The table below lists the volume per atom and lattice parameter c of 10 crystals of the NiAs type. I calculated all values with AM05 in SIESTA 5.4.2.

```
crystal  volume per atom (Å³)  c (Å)
PbTe                    34.67   7.94
PbSe                    29.59   7.54
PbS                     26.67   7.32
TiTe                    20.85   7.26
MgTe                    26.43   6.86
InN                     13.16   5.68
PtSb                    20.88   5.45
NbTe                    23.11   5.29
NiBi                    19.09   5.14
NiP                     12.09   4.82
```

- In this table PbTe has the largest volume per atom, 34.67 Å³, and NiP the smallest, 12.09 Å³.
- Crystals with a larger lattice parameter c mostly have a larger volume per atom as well.
- Not every pair follows this. For TiTe the lattice parameter c is 7.26 Å and for NbTe it is 5.29 Å, so TiTe has the larger lattice parameter c, yet the volume per atom of TiTe, 20.85 Å³, is smaller than that of NbTe, 23.11 Å³.
- I average the volume per atom separately: 30.31 Å³ for the 3 crystals that contain lead, and 19.37 Å³ for the rest.
- In the series PbS 26.67 Å³, PbSe 29.59 Å³, PbTe 34.67 Å³, one element moves down its group and the volume per atom increases every time.